Below are 7 crystals of space group F-43m that contain oxygen. Their band gap, formation energy and lattice parameter a come from calculations with PBEsol in Quantum ESPRESSO.

| crystal | band gap (eV) | formation energy (eV/atom) | a (Å) |
|---|---|---|---|
| SrCaZrVO6 | 0.00 | −3.045 | 7.900 |
| KHfTiBiO6 | 1.23 | −2.516 | 7.955 |
| CsRbW4O12 | 0.00 | −2.201 | 10.328 |
| LiHfTiBiO6 | 1.31 | −2.454 | 7.892 |
| RbNaTa4O12 | 0.00 | −2.485 | 10.468 |
| NaHfTiBiO6 | 1.28 | −2.490 | 7.910 |
| BaNaNbBiO6 | 0.00 | −2.139 | 8.353 |

Crystals with a larger lattice parameter a mostly have a smaller band gap. This is a trend, not a strict rule. An exception is KHfTiBiO6. Its lattice parameter a is larger than that of SrCaZrVO6, at 7.955 Å against 7.900 Å. Its band gap is larger, though, at 1.23 eV against 0.00 eV. Compare SrCaZrVO6 and KHfTiBiO6. Their lattice parameter a is nearly equal, at 7.900 Å and 7.955 Å. Their band gap differs clearly, at 0.00 eV and 1.23 eV.